Here are 10 crystals of space group Fmm2. The columns show volume per atom, bulk modulus, Poisson's ratio and longitudinal speed of sound. These are calculated values. The method is PET-OMat-S, and the program is UPET 0.3.1.

| crystal | volume per atom (Å³) | bulk modulus (GPa) | Poisson's ratio | longitudinal speed of sound (km/s) |
|---|---|---|---|---|
| Na3SbSe2S2 | 25.829 | 16.83 | 0.278 | 2.931 |
| Al2Ga2As3P | 22.920 | 67.02 | 0.245 | 5.476 |
| MnCu2SnSe2S2 | 22.283 | 59.81 | 0.339 | 4.263 |
| Co2SnPb3 | 20.773 | 63.04 | 0.299 | 2.988 |
| In3Au12Sb | 19.150 | 107.55 | 0.442 | 2.852 |
| TaW3Mo | 16.443 | 263.79 | 0.315 | 4.966 |
| Ta3NbSi2 | 16.291 | 210.60 | 0.280 | 5.499 |
| Cu3W4 | 14.544 | 210.76 | 0.367 | 4.402 |
| SiGe4Sn3C8 | 13.437 | 149.30 | 0.188 | 7.169 |
| Y2Sc4GaInN8 | 12.463 | 157.59 | 0.249 | 7.224 |

The longitudinal speed of sound and the Poisson's ratio tend to move in opposite directions. A higher longitudinal speed of sound usually comes with a lower Poisson's ratio. An exception is TaW3Mo compared with Na3SbSe2S2. Its longitudinal speed of sound is higher: 4.966 km/s versus 2.931 km/s. Its Poisson's ratio is higher: 0.315 versus 0.278. A further exception follows. For Cu3W4, the longitudinal speed of sound is 4.402 km/s. For Co2SnPb3, it is 2.988 km/s. So Cu3W4 has the higher longitudinal speed of sound. But the Poisson's ratio of Cu3W4 is higher, at 0.367 against 0.299 for Co2SnPb3.